Calculated minimum direct gaps of crystals that contain gallium

We compute the minimum direct gaps of 16 crystals that contain gallium with HSEsol, using VASP, and collect the results in the table below. Before computing these values, we optimize the structures with PBE. The mean atomic mass column reflects the composition only and is not a result of the calculations.

| crystal | mean atomic mass (u) | minimum direct gap (eV) |
|---|---|---|
| ScAlGa2O6 (R3) | 30.74 | 5.435 |
| AlGa2Sb3 (Imm2) | 88.62 | 0.882 |
| YGa2N3 (P-3m1) | 45.06 | 2.440 |
| Cs2GaAgBr6 (Fm-3m) | 92.28 | 0.951 |
| ScGaO3 (R3c) | 32.54 | 5.213 |
| Ga3SbP2 (P3m1) | 65.48 | 0.215 |
| Sc2GaInN4 (P-42m) | 41.31 | 3.077 |
| Ga2AsP (R3m) | 61.34 | 1.543 |
| YAlGa2N4 (Pm) | 38.92 | 3.195 |
| Sc2GaN3 (P-3m1) | 33.61 | 3.158 |
| Sc3GaN4 (P4/mmm) | 32.58 | 1.233 |
| Ga3SbAsP (Cm) | 72.80 | 0.862 |
| GaCuTeS (I2_12_12_1) | 73.23 | 1.095 |
| Al2GaInN4 (P-4m2) | 36.82 | 2.775 |
| MgAlGaO4 (R3m) | 26.43 | 4.352 |
| GaInO3 (P6_3/mmc) | 46.51 | 3.054 |

A larger minimum direct gap mostly goes with a lower mean atomic mass in this set. One exception is Sc2GaInN4: its minimum direct gap is larger than that of Sc3GaN4 (3.077 eV against 1.233 eV), yet its mean atomic mass is higher (41.31 u against 32.58 u).

The trend also fails for Cs2GaAgBr6 relative to Ga3SbP2. For Cs2GaAgBr6 we obtain a minimum direct gap of 0.951 eV and a mean atomic mass of 92.28 u, and for Ga3SbP2 the values are 0.215 eV and 65.48 u. Thus Cs2GaAgBr6 has the larger minimum direct gap but the higher mean atomic mass. We split the table into the 4 crystals that contain oxygen and the others. Their mean minimum direct gap is 4.513 eV and 1.785 eV, respectively. With 5.435 eV, ScAlGa2O6 reaches the largest minimum direct gap of the set. Ga3SbP2 marks the other end with 0.215 eV.